## Table of crystals that contain sodium with mean nearest-neighbour distance, formation energy and band gap

What follows is a table of 8 crystals that contain sodium. The mean nearest-neighbour distance, formation energy and band gap in it were calculated at the AM05 level with VASP 6.6.1.

\begin{tabular}{lrrrr}
\hline
crystal & structure & mean nearest-neighbour distance (Å) & formation energy (eV/atom) & band gap (eV) \\
\hline
NaBr & rock salt & 2.9997 & -1.586 & 4.1 \\
NaBr & P6\_3/mmc & 2.9158 & -1.560 & 4.1 \\
NaBr & CsCl type & 3.2051 & -1.445 & 3.0 \\
NaCuCl2 & P4/mmm & 2.6386 & -0.891 & 0.3 \\
Na2LiCuSe2 & P-6m2 & 2.6433 & -0.819 & 0.3 \\
K2Na3Ag3Se4 & Cm & 2.7413 & -0.699 & 1.0 \\
NaPt2 & cubic Laves & 2.7935 & -0.256 & 0.0 \\
NaCu2 & cubic Laves & 2.6703 & 0.187 & 0.0 \\
\hline
\end{tabular}

Of all the entries, NaBr (rock salt) has the lowest formation energy (-1.586 eV/atom), while NaCu2 has the highest (0.187 eV/atom). There is a general tendency for the formation energy to be lower when the band gap is larger, but it is a tendency, not a strict rule.

K2Na3Ag3Se4 and NaCuCl2 go against the trend. The band gap is larger for K2Na3Ag3Se4 (1.0 eV versus 0.3 eV), but the formation energy of K2Na3Ag3Se4 (-0.699 eV/atom) is higher than that of NaCuCl2 (-0.891 eV/atom). Averaged over the 3 crystals that contain bromine, the formation energy comes to -1.530 eV/atom, compared with -0.496 eV/atom for the remaining ones.